In this exercise we look at 8 point defects in crystals that contain vanadium. For each one, the density of states near the Fermi level, change in volume per atom and maximum atomic spin moment were calculated with PBEsol, using the unnamed plane-wave code.

<table>
<tr><th>crystal</th><th>crystal structure</th><th>defect</th><th>DOS within 0.4 eV of the Fermi level (states/eV per atom)</th><th>change in volume (%)</th><th>max. spin moment of an atom (μB)</th></tr>
<tr><td>NbVO4</td><td>I4_1md</td><td>16.7% W</td><td>0.427</td><td>-0.196</td><td>1.35</td></tr>
<tr><td>VO2</td><td>P4_2/mnm</td><td>25% Co</td><td>0.517</td><td>-3.128</td><td>0.36</td></tr>
<tr><td>VIr3</td><td>Cu3Au type</td><td>Mn-doped, cell of 32 atoms</td><td>0.676</td><td>-0.069</td><td>2.94</td></tr>
<tr><td>VCo4Ni3Si4</td><td>Pm</td><td>25% Cu</td><td>0.746</td><td>2.078</td><td>0.34</td></tr>
<tr><td>NbV3O8</td><td>C2/m</td><td>Ru-doped, cell of 48 atoms</td><td>0.468</td><td>-1.139</td><td>1.01</td></tr>
<tr><td>Nb4VSe8</td><td>P6_3/mmc</td><td>S-doped, cell of 26 atoms</td><td>0.409</td><td>-0.399</td><td>1.54</td></tr>
<tr><td>VCrO3</td><td>R3c</td><td>Mn-doped, cell of 40 atoms</td><td>0.402</td><td>0.229</td><td>3.01</td></tr>
<tr><td>VPt3</td><td>I4/mmm</td><td>6.67% Au</td><td>0.899</td><td>0.750</td><td>0.69</td></tr>
</table>

Now compare maximum atomic spin moment with density of states near the Fermi level. On the whole, the crystals with a larger maximum atomic spin moment are the ones whose density of states near the Fermi level is lower. A departure from this is found for Mn-doped VIr3 and NbVO4 with 16.7% W. Although the maximum atomic spin moment of Mn-doped VIr3 is larger (2.94 μB versus 1.35 μB), its density of states near the Fermi level is higher (0.676 states/eV per atom versus 0.427 states/eV per atom). Of all the crystals listed, Mn-doped VCrO3 has the largest maximum atomic spin moment, 3.01 μB, while VCo4Ni3Si4 with 25% Cu has the smallest, 0.34 μB.